Crystals that contain tantalum: Young's modulus, maximum zone-centre phonon frequency without LO shift and volume per atom

Collected below are 8 crystals that contain tantalum and their Young's modulus, maximum zone-centre phonon frequency without LO shift and volume per atom, each value the result of a PET-OMat-S calculation in UPET.

| crystal | structure | Young's modulus (GPa) | max. phonon at Γ, no LO shift (cm⁻¹) | volume per atom (Å³) |
|---|---|---|---|---|
| TaV2CrC4 | C2/m | 404 | 737.82 | 9.570 |
| TaNbC | P2/m | 259 | 662.23 | 14.128 |
| TiTa7C8 | Pmmm | 450 | 646.20 | 11.117 |
| HfTaO4 | P-42_1m | 231 | 637.31 | 12.373 |
| Ta2NbW3C6 | Cm | 485 | 628.00 | 11.066 |
| Ta2NbMoP4 | Pm | 228 | 394.16 | 15.935 |
| TaNbRu2 | P4mm | 182 | 204.72 | 16.164 |
| Ta8Co | I4/mmm | 135 | 166.59 | 17.385 |

By and large, the larger the volume per atom, the lower the maximum zone-centre phonon frequency without LO shift. The tendency has exceptions, among them TaNbC and Ta2NbW3C6. Although the volume per atom of TaNbC is larger, at 14.128 Å³ against 11.066 Å³, its maximum zone-centre phonon frequency without LO shift is higher: 662.23 cm⁻¹ against 628.00 cm⁻¹. TaV2CrC4 tops the list for maximum zone-centre phonon frequency without LO shift with 737.82 cm⁻¹, while Ta8Co comes last with 166.59 cm⁻¹. Among the 4 crystals that contain carbon, the mean maximum zone-centre phonon frequency without LO shift is 668.56 cm⁻¹. For all the others it is 350.69 cm⁻¹.

Not every crystal listed here is guaranteed to be makeable. Calculations of this kind cannot settle that, and some exist only on paper.